In this example, MACE 0.3.16 and MACE-MPA-0 were used to calculate the maximum zone-centre phonon frequency without LO shift and minimum optical phonon frequency for 10 crystals that contain silver, and the results are collected in the table below. Only the mean atomic mass is not calculated here. It is simply derived from the formula of each crystal.

| crystal | mean atomic mass (u) | max. phonon at Γ, no LO shift (cm⁻¹) | min. optical phonon at Γ (cm⁻¹) |
|---|---|---|---|
| Al3Cu2AgO6 (C2/m) | 34.3 | 699 | 78 |
| GaAgO2 (R-3m) | 52.4 | 603 | 86 |
| NiCu2Ag (P4/mmm) | 73.4 | 220 | 116 |
| Ga3Ag2 (P-3m1) | 85.0 | 153 | 45 |
| InCoAgPd3 (P3m1) | 100.1 | 176 | 71 |
| ZnCd2Ag4Pd (R-3m) | 103.5 | 147 | 43 |
| In4CuAg (I422) | 105.1 | 160 | 50 |
| AgPd2Sn (Pmm2) | 109.9 | 169 | 51 |
| AgAuPd2Ge2 (P3m1) | 110.5 | 165 | 51 |
| Ta2Ag3 (I4/mmm) | 137.1 | 151 | 52 |

Next, compare maximum zone-centre phonon frequency without LO shift and minimum optical phonon frequency. In this table, a higher maximum zone-centre phonon frequency without LO shift usually goes along with a higher minimum optical phonon frequency. Not every pair follows it. Compare Al3Cu2AgO6 and NiCu2Ag: the maximum zone-centre phonon frequency without LO shift of Al3Cu2AgO6 is 699 cm⁻¹, that of NiCu2Ag is 220 cm⁻¹, but for the minimum optical phonon frequency we find 78 cm⁻¹ for Al3Cu2AgO6 and 116 cm⁻¹ for NiCu2Ag, so the minimum optical phonon frequency of Al3Cu2AgO6 is lower. Looking down the column, Al3Cu2AgO6 has the highest maximum zone-centre phonon frequency without LO shift in the table (699 cm⁻¹), while ZnCd2Ag4Pd has the lowest (147 cm⁻¹).